## Bulk modulus, Young's modulus and volume per atom of crystals that contain arsenic

This table shows the bulk modulus, Young's modulus and volume per atom of 10 crystals that contain arsenic. None of the values is measured: all were calculated in tblite with GFN1-xTB.

| crystal | structure | bulk modulus (GPa) | Young's modulus (GPa) | volume per atom (Å³) |
|---|---|---|---|---|
| GaAlAs2 | P4/mmm | 78.53 | 73.50 | 17.9 |
| Al5AsP4 | I-4 | 69.58 | 93.40 | 21.4 |
| Al7As6P | R3 | 68.08 | 76.81 | 21.6 |
| Ga4BAs5 | R3m | 67.92 | 82.58 | 22.1 |
| Al5Ga2As7 | C2 | 63.81 | 74.31 | 22.3 |
| Al2Ga4As3P3 | C2 | 59.14 | 83.91 | 22.5 |
| Al3Ga4As7 | R3m | 60.12 | 74.34 | 23.0 |
| Ga7As5P2 | R3m | 59.60 | 82.12 | 23.5 |
| GaInAsP | Pmn2_1 | 64.28 | 72.77 | 24.4 |
| AlGaIn4As2P4 | C222 | 65.89 | 61.06 | 25.0 |

- Among the crystals in the table, AlGaIn4As2P4 has the largest volume per atom (25.0 Å³), and GaAlAs2 has the smallest volume per atom (17.9 Å³).
- There is a tendency in the table for the bulk modulus to be lower where the volume per atom is larger.
- We should not read too much into this tendency. For AlGaIn4As2P4 the volume per atom is 25.0 Å³ and for Al2Ga4As3P3 it is 22.5 Å³, so AlGaIn4As2P4 has the larger volume per atom. Its bulk modulus, however, is higher, at 65.89 GPa against 59.14 GPa.
- A further exception is GaInAsP compared with Al3Ga4As7: its volume per atom is larger (24.4 Å³ against 23.0 Å³), yet its bulk modulus is higher (64.28 GPa against 60.12 GPa).